## Formation energy and mean nearest-neighbour distance, crystals of space group Cmcm

Calculated formation energy and mean nearest-neighbour distance for 8 crystals of space group Cmcm. Method PET-OMat-S, program UPET.

| crystal | formation energy (eV/atom) | mean nearest-neighbour distance (Å) |
|---|---|---|
| SrBi2 | -0.568 | 3.361 |
| BaSn | -0.713 | 3.343 |
| CaBi2 | -0.511 | 3.318 |
| MgBi2 | -0.032 | 3.142 |
| Th3In5 | -0.359 | 3.135 |
| MoSiGe | -0.273 | 2.646 |
| CsCuCl2 | -1.325 | 2.586 |
| Ca2InN | -0.721 | 2.534 |

Of all entries, MgBi2 has the highest formation energy and CsCuCl2 the lowest (-0.032 eV/atom and -1.325 eV/atom). Checked formation energy against mean nearest-neighbour distance: no clear connection in these data. Pair BaSn/Ca2InN. Formation energy: -0.713 eV/atom/-0.721 eV/atom, nearly equal. Mean nearest-neighbour distance: 3.343 Å/2.534 Å, clearly apart.